Below are the calculated volume per atom and density of 8 crystals of space group Pm-3m. The calculations used PBE+D3(BJ) as implemented in GPAW 26.7.0.

| crystal | volume per atom (Å³) | density (g/cm³) |
|---|---|---|
| S | 16.59 | 3.2 |
| Ge | 19.15 | 6.3 |
| Se | 21.69 | 6.0 |
| Ca3PbO | 22.20 | 5.1 |
| Sr3PbO | 27.15 | 5.9 |
| Sn | 28.12 | 7.0 |
| Ba3PbO | 32.74 | 6.4 |
| Bi | 33.61 | 10.3 |

There is a general tendency for a higher density to go with a larger volume per atom. The tendency does not hold for Ge and Ca3PbO. Although the density of Ge is higher (6.3 g/cm³ compared with 5.1 g/cm³), its volume per atom of 19.15 Å³ is smaller than the 22.20 Å³ of Ca3PbO. To obtain the density in g/cm³, the mean atomic mass in u is divided by the volume per atom in Å³, and the result is multiplied by 1.6605.